We calculate the gap between filled and empty levels and outward shift of the neighbours of 9 oxygen vacancies. We use PBEsol and run the calculations in VASP. The table below shows the results.

```
crystal    crystal structure                                                                             defect  gap between filled and empty levels (eV)  mean outward shift of neighbours (Å)
LuScSi2O7                 C2                                          O vacancy (site 4 of 4), cell of 32 atoms                                     2.798                                 -0.21
Ag2O3                   Fdd2                                          O vacancy (2-fold site), cell of 29 atoms                                     0.359                                 -0.14
MgZnO2                  Ima2                                O vacancy (next to 1 Mg and 3 Zn), cell of 31 atoms                                     1.421                                 -0.13
LaYNb2O8                  C2                                          O vacancy (site 4 of 4), cell of 23 atoms                                     0.719                                 -0.13
TiO2                   Fd-3m                                                        O vacancy, cell of 23 atoms                                     0.558                                 -0.12
YNbO4                   P2/c                                          O vacancy (4-fold site), cell of 23 atoms                                     0.857                                 -0.02
NaTi2BiO6               P4mm                                          O vacancy (4-fold site), cell of 29 atoms                                     0.883                                  0.03
TaNbO5                  Amm2  O vacancy (next to 2 Ta), +1% biaxial strain in the (001) plane, cell of 27 atoms                                     0.000                                  0.12
SiSn3O8                 Immm                                         O vacancy (next to 1 Si), cell of 35 atoms                                     1.575                                  0.26
```

At the top of the outward shift of the neighbours scale stands the O vacancy in SiSn3O8, with 0.26 Å. At the bottom stands the O vacancy in LuScSi2O7, with -0.21 Å. We find no clear link between the outward shift of the neighbours and the gap between filled and empty levels in these crystals.